# Longitudinal speed of sound and elastic constant C13: results for crystals of space group I4_1/amd

Here are the calculated longitudinal speed of sound and elastic constant C13 of 10 crystals of space group I4_1/amd. Method: PET-OMAD-S, run in UPET.

| crystal | longitudinal speed of sound (km/s) | C13 (GPa) |
|---|---|---|
| Ge2Sn | 4.03 | 41 |
| LaVO4 | 4.70 | 44 |
| SrSi2 | 5.40 | 30 |
| LuPO4 | 5.71 | 60 |
| WB | 5.93 | 217 |
| YVO4 | 6.81 | 84 |
| Si | 7.48 | 71 |
| SnSiO4 | 7.69 | 143 |
| MoB | 7.70 | 182 |
| CrB | 9.23 | 146 |

In most cases, the crystal with the higher longitudinal speed of sound also has the higher elastic constant C13. The trend fails for SnSiO4 and WB. SnSiO4 has the higher longitudinal speed of sound of the two, 7.69 km/s against 5.93 km/s. Still, its elastic constant C13 is lower, at 143 GPa against 217 GPa.